The table lists the calculated surface energy and mean nearest-neighbour distance of 11 films with (100) faces. All values were obtained with PET-OMat-S+D3(BJ) in UPET.

| crystal | crystal structure | film | surface energy (J/m²) | mean nearest-neighbour distance (Å) |
|---|---|---|---|---|
| TaAs(100) | I4_1md | 6.9 Å | 2.876 | 2.5670 |
| B3PN2(100) | Imm2 | 5.5 Å | 1.626 | 1.5690 |
| LaAlO3(100) | I4/mcm | 5.4 Å | 1.486 | 1.9517 |
| PbO2(100) | Pbcn | 7.6 Å | 1.293 | 2.1390 |
| Al3Ga2As3P2(100) | Imm2 | 5.9 Å | 1.008 | 2.4007 |
| GaPO4(100) | I-4 | 10.0 Å | 0.966 | 1.5943 |
| Al2InP3(100) | I-4m2 | 4.0 Å | 0.860 | 2.3413 |
| Ga2O3(100) | C2/m | 18.2 Å | 0.730 | 1.8795 |
| BiVO4(100) | I4_1/amd | 3.7 Å | 0.545 | 1.8283 |
| CdHgS2(100) | Pca2_1 | 7.2 Å | 0.392 | 2.4730 |
| TiBrCl(100) | P4/nmm | 11.5 Å | 0.342 | 2.5851 |

Of the crystals listed, TiBrCl(100) has the largest mean nearest-neighbour distance (2.5851 Å) and B3PN2(100) the smallest mean nearest-neighbour distance (1.5690 Å). For the crystals in the table, the mean nearest-neighbour distance gives no clear indication of the surface energy. TaAs(100) and TiBrCl(100) have nearly the same mean nearest-neighbour distance (2.5670 Å and 2.5851 Å), but their surface energies differ clearly (2.876 J/m² and 0.342 J/m²).